### Crystals that contain silicon: calculated Young's modulus, transverse speed of sound, bulk modulus and longitudinal speed of sound

For 9 crystals that contain silicon, the Young's modulus, transverse speed of sound, bulk modulus and longitudinal speed of sound listed in the table are results of calculations carried out with the unnamed plane-wave code at the PBEsol level.

```
crystal,structure,Young's modulus (GPa),transverse speed of sound (km/s),bulk modulus (GPa),longitudinal speed of sound (km/s)
TiSi2,Fddd,286.1,5.367,153,8.7
TiTaMo2Si4,Pmm2,235.8,3.493,189,6.4
WSiC2,R3m,296.0,3.674,233,6.7
ZnSiSb2,I-42d,81.1,2.492,57,4.4
Si4SnC5,P3m1,361.3,5.966,198,9.7
SiGe2Sn3N8,Cm,306.0,4.265,204,7.4
Si3Ge2SnN8,Cc,238.6,4.532,184,8.2
TaNi2Si2,I4/mmm,223.0,2.994,218,5.9
Si3Sn3N8,Cc,173.1,3.670,153,7.0
```

The Young's modulus spans the range from 81.1 GPa for ZnSiSb2 to 361.3 GPa for Si4SnC5. On the whole, the transverse speed of sound and the Young's modulus rise together: where the transverse speed of sound is higher, the Young's modulus is usually higher too. A counterexample is provided by TiSi2, whose transverse speed of sound is higher than that of SiGe2Sn3N8 (5.367 km/s against 4.265 km/s) while its Young's modulus is lower (286.1 GPa against 306.0 GPa). A similar transverse speed of sound does not guarantee a similar Young's modulus: WSiC2 and Si3Sn3N8, with 3.674 km/s and 3.670 km/s, have Young's moduli of 296.0 GPa and 173.1 GPa.